# Crystals that contain potassium: minimum direct gap, effective electron mass and mean nearest-neighbour distance

12 crystals that contain potassium are listed below with their minimum direct gap, effective electron mass and mean nearest-neighbour distance. All values were calculated with PBE in VASP.

```json
[
  {"crystal": "K2IBr", "structure": "P4/mmm", "minimum direct gap (eV)": 3.352, "electron mass (mₑ)": 0.326, "mean nearest-neighbour distance (Å)": 3.6094},
  {"crystal": "CsKICl", "structure": "R3m", "minimum direct gap (eV)": 3.793, "electron mass (mₑ)": 0.392, "mean nearest-neighbour distance (Å)": 3.4468},
  {"crystal": "K5Sr2P3", "structure": "Fmmm", "minimum direct gap (eV)": 0.431, "electron mass (mₑ)": 0.183, "mean nearest-neighbour distance (Å)": 3.3192},
  {"crystal": "K3ICl2", "structure": "P-6m2", "minimum direct gap (eV)": 3.387, "electron mass (mₑ)": 0.436, "mean nearest-neighbour distance (Å)": 3.2926},
  {"crystal": "CsKTe3", "structure": "Cmc2_1", "minimum direct gap (eV)": 0.521, "electron mass (mₑ)": 0.630, "mean nearest-neighbour distance (Å)": 3.2097},
  {"crystal": "K2Ca2SbAs", "structure": "P4mm", "minimum direct gap (eV)": 1.429, "electron mass (mₑ)": 0.234, "mean nearest-neighbour distance (Å)": 3.1774},
  {"crystal": "K2SnI6", "structure": "P4/mnc", "minimum direct gap (eV)": 0.664, "electron mass (mₑ)": 0.348, "mean nearest-neighbour distance (Å)": 3.1077},
  {"crystal": "KCaCl3", "structure": "cubic perovskite", "minimum direct gap (eV)": 5.032, "electron mass (mₑ)": 0.464, "mean nearest-neighbour distance (Å)": 2.9236},
  {"crystal": "RbK3F4", "structure": "Cmmm", "minimum direct gap (eV)": 5.774, "electron mass (mₑ)": 0.532, "mean nearest-neighbour distance (Å)": 2.7289},
  {"crystal": "K6TaNbS16", "structure": "C2", "minimum direct gap (eV)": 0.908, "electron mass (mₑ)": 1.127, "mean nearest-neighbour distance (Å)": 2.4111},
  {"crystal": "K2La2Zr3O10", "structure": "I4/mmm", "minimum direct gap (eV)": 3.202, "electron mass (mₑ)": 1.132, "mean nearest-neighbour distance (Å)": 2.1810},
  {"crystal": "KIO3", "structure": "R3m", "minimum direct gap (eV)": 2.546, "electron mass (mₑ)": 0.461, "mean nearest-neighbour distance (Å)": 2.0568}
]
```

A larger effective electron mass mostly goes with a smaller mean nearest-neighbour distance in this table. CsKICl runs against this: its effective electron mass is larger than that of K2Ca2SbAs (0.392 mₑ against 0.234 mₑ), yet its mean nearest-neighbour distance is larger (3.4468 Å against 3.1774 Å). The largest mean nearest-neighbour distance belongs to K2IBr, at 3.6094 Å. The smallest mean nearest-neighbour distance belongs to KIO3, at 2.0568 Å.